## Distance to the site's neighbours and change in volume per atom of point defects in crystals that contain oxygen

This table gives 17 point defects in crystals that contain oxygen with their distance to the site's neighbours and change in volume per atom, calculated in UPET 0.3.1 with PET-OMat-S+D3(BJ).

| crystal | crystal structure | defect | mean distance to neighbours (Å) | change in volume (%) |
|---|---|---|---|---|
| SrTiO3 | I4/mcm | 16.7% Br | 2.7337 | 35.03 |
| TaNO | P2_1/c | Se-doped, cell of 24 atoms | 2.4331 | 6.41 |
| SrSc2O4 | Cmcm | Bi-doped, cell of 42 atoms | 2.3446 | 2.60 |
| BiVO4 | I4_1/a | 6.25% S | 2.3384 | 3.96 |
| ZnCdW2O8 | P2 | 12.5% F | 2.3150 | 2.97 |
| MgO | rock salt | 3.7% Bi | 2.3055 | 3.58 |
| Zr3HfO8 | Pmm2 | Y-doped, cell of 24 atoms | 2.2523 | 2.07 |
| In2O3 | R-3c | W-doped, cell of 30 atoms | 2.1368 | 0.05 |
| WMoO4 | P-6m2 | Sc-doped, cell of 24 atoms | 2.1073 | 0.85 |
| ZnSn3O4 | I4mm | Ga-doped, cell of 32 atoms | 2.0981 | -1.95 |
| ScNbO4 | P2/c | Sn-doped, cell of 48 atoms | 2.0853 | 0.38 |
| ZnCdO2 | R3m | 14.3% Mg | 2.0138 | -0.09 |
| TaInO4 | P2/c | Re-doped, cell of 24 atoms | 1.9842 | -0.18 |
| Mg4ZnO5 | R-3m | Al-doped, cell of 40 atoms | 1.9676 | 0.65 |
| ZnO | wurtzite | 5.56% N | 1.9347 | 0.22 |
| SiO2 | P4_2/mnm | B-doped, cell of 24 atoms | 1.9290 | 1.57 |
| ScBO3 | R-3c | Be-doped, cell of 30 atoms | 1.5435 | 1.00 |

A larger distance to the site's neighbours generally goes with a larger change in volume per atom here, though not in every case. Ga-doped ZnSn3O4 and Be-doped ScBO3 go against this: Ga-doped ZnSn3O4 has the larger distance to the site's neighbours (2.0981 Å against 1.5435 Å) but the smaller change in volume per atom (-1.95 % against 1.00 %). The distance to the site's neighbours of SrTiO3 with 16.7% Br, 2.7337 Å, is the largest in the table. That of Be-doped ScBO3, 1.5435 Å, is the smallest.